**Point defects in crystals that contain selenium, with calculated distance to the site's neighbours, change in volume per atom and maximum gap near the Fermi level**

This table gives the distance to the site's neighbours, change in volume per atom and maximum gap near the Fermi level of 9 point defects in crystals that contain selenium. The values come from PBE calculations run in the unnamed plane-wave code.

```
crystal      crystal structure                                                               defect  mean distance to neighbours (Å)  change in volume (%)  max. gap near the Fermi level (eV)
NaLaSeO                    R3m                                            I-doped, cell of 52 atoms                             3.34                   2.9                                1.89
LuYSe2F2                  R-3m                                           Hf-doped, cell of 24 atoms                             2.72                  −1.9                                1.39
Zn2SeS                    P3m1                      11.1% I, +1% biaxial strain in the (0001) plane                             2.80                   1.2                                1.37
MgCdSe2                   P3m1                                            I-doped, cell of 36 atoms                             3.03                   2.8                                1.29
AlAgSe2             I2_12_12_1  Hg-doped, −1.5% biaxial strain in the (100) plane, cell of 32 atoms                             2.82                   1.4                                0.78
SnSe2                    I-42d                                            P-doped, cell of 30 atoms                             2.55                  −1.8                                0.66
Pb5Se3S2                  C2/m                                           Al-doped, cell of 30 atoms                             2.67                  −1.1                                0.59
Zn3Hg2PbSe6                 Cm                                                             16.7% As                             2.51                  −0.4                                0.58
Pb4SeS3                   Cmmm                    6.25% Al, +1.5% biaxial strain in the (001) plane                             2.65                  −1.0                                0.47
```

The largest maximum gap near the Fermi level in the table belongs to I-doped NaLaSeO, at 1.89 eV. The smallest belongs to Pb4SeS3 with 6.25% Al, at 0.47 eV. The maximum gap near the Fermi level and the distance to the site's neighbours tend to rise together. Where the maximum gap near the Fermi level is larger, the distance to the site's neighbours is mostly larger too. Hf-doped LuYSe2F2 and I-doped MgCdSe2 form an exception. The maximum gap near the Fermi level of Hf-doped LuYSe2F2 is 1.39 eV, against 1.29 eV for I-doped MgCdSe2. The distance to the site's neighbours of Hf-doped LuYSe2F2 is 2.72 Å, which is smaller than the 3.03 Å of I-doped MgCdSe2. Split the table by whether the crystals contain lead. The 3 that do have a mean maximum gap near the Fermi level of 0.55 eV. The others average 1.23 eV.